The table below lists the density of states near the Fermi level and maximum atomic spin moment of 12 point defects in crystals that contain cobalt, as calculated with PBE in VASP. Before these calculations, the structures were relaxed with a different method, PBEsol.

```
crystal,crystal structure,defect,DOS within 0.4 eV of the Fermi level (states/eV per atom),max. spin moment of an atom (μB)
FeCo2Ni,I-4m2,"Co vacancy (site 1 of 2), cell of 31 atoms",1.0,2.64
Al3CoCu2,P4/mmm,"Cu vacancy, cell of 23 atoms",0.3,0.64
FeCoB2,Pmn2_1,12.5% Al,0.6,1.08
FeCo2,P-3m1,25% Pt,1.1,2.46
Co,hcp,"Fe-doped, cell of 36 atoms",1.0,2.48
ZrTiCoSi2,I-4m2,20% Ta,0.8,0.82
CoSbS,Pmn2_1,"Mn-doped, cell of 24 atoms",0.3,1.45
TiTaCo8Cu2,R3m,12.5% Au,1.1,1.12
BeCo2Si,Heusler,"Co-on-Be antisite, cell of 32 atoms",0.6,1.00
CoWSi4,P4/mmm,"Co interstitial, cell of 25 atoms",0.4,0.45
Fe7Co,I4/mmm,"Co vacancy, −2.4% biaxial strain in the (001) plane, cell of 31 atoms",0.9,2.34
Zn11Co2,I-43m,"Zn vacancy (site 2 of 3), cell of 25 atoms",0.5,0.45
```

A higher density of states near the Fermi level is generally accompanied by a larger maximum atomic spin moment in this table. One exception is ZrTiCoSi2 with 20% Ta. Its density of states near the Fermi level of 0.8 states/eV per atom exceeds the 0.3 states/eV per atom of Mn-doped CoSbS, while its maximum atomic spin moment, at 0.82 μB, is smaller than that of Mn-doped CoSbS, at 1.45 μB.

A further exception should be recorded. Of FeCo2 with 25% Pt and the Co vacancy in FeCo2Ni, it is FeCo2 with 25% Pt that has the higher density of states near the Fermi level (1.1 states/eV per atom, compared with 1.0 states/eV per atom for the Co vacancy in FeCo2Ni). Nevertheless, its maximum atomic spin moment is smaller, with 2.46 μB for FeCo2 with 25% Pt and 2.64 μB for the Co vacancy in FeCo2Ni. The mean maximum atomic spin moment is 2.13 μB among the 4 crystals that contain iron and 1.05 μB among the rest.